## Results for crystals of space group Amm2 that contain oxygen: band gap, density and volume per atom

For 6 crystals of space group Amm2 that contain oxygen, band gap, density and volume per atom were calculated with PBE+D3(BJ) in GPAW 26.7.0. The table sums up what came out. Keep in mind that the mean atomic mass is taken from the formula rather than calculated.

```
crystal	band gap (eV)	density (g/cm³)	mean atomic mass (u)	volume per atom (Å³)
MgZn2CdO4	0.76	5.05	41.4	13.614
CdNiO4	0.00	6.08	39.2	10.695
Cu3AuO8	0.00	6.50	43.0	10.981
Bi4BrCl3O4	2.45	7.81	90.5	19.239
CuAuO4	0.00	7.96	54.1	11.281
ZrGePb2O6	2.11	8.15	67.4	13.744
```

For volume per atom, the range runs from 10.695 Å³ for CdNiO4 up to 19.239 Å³ for Bi4BrCl3O4. In most cases a larger band gap goes along with a larger volume per atom.

Keep in mind that PBE+D3(BJ) tends to give band gaps below the measured values.